**Calculated volume per atom and density of crystals that contain indium**

The table lists the volume per atom and density of 12 crystals that contain indium, calculated with PET-OMat-S in UPET. No calculation is needed for the mean atomic mass, which follows from the formula.

```
crystal            volume per atom (Å³)  density (g/cm³)  mean atomic mass (u)
AlIn4Sb2P3 (Cm)                    28.7             4.76                  82.3
GaIn5As6 (Pm)                      28.7             5.28                  91.1
Ga3In3SbAs5 (Pm)                   27.7             5.24                  87.5
GaIn4P5 (Imm2)                     25.2             4.50                  68.4
ZnIn2SnP4 (I-42m)                  24.8             4.50                  67.2
In2BAs3 (Imm2)                     23.5             5.49                  77.5
GaInSbP (C2/m)                     22.5             6.22                  84.3
Zr2ZnInNi (Cmmm)                   18.4             7.59                  84.3
Ti2InC (P6_3/mmc)                  15.2             6.07                  55.6
GaIn2BN4 (Cm)                      12.4             6.15                  45.8
Sr2InPO6 (Fm-3m)                   11.8             5.86                  41.7
Al5InN6 (R3)                       11.4             4.05                  27.8
```

Mean volume per atom: 26.6 Å³ for the 3 crystals that contain arsenic, 18.9 Å³ for the rest. As a rule, the mean atomic mass is higher for the crystals whose volume per atom is larger. Compare GaIn4P5 and Zr2ZnInNi. The volume per atom is 25.2 Å³ for GaIn4P5 and 18.4 Å³ for Zr2ZnInNi, and the mean atomic mass is 68.4 u for GaIn4P5 and 84.3 u for Zr2ZnInNi. The crystal with the larger volume per atom thus has the lower mean atomic mass, against the tendency.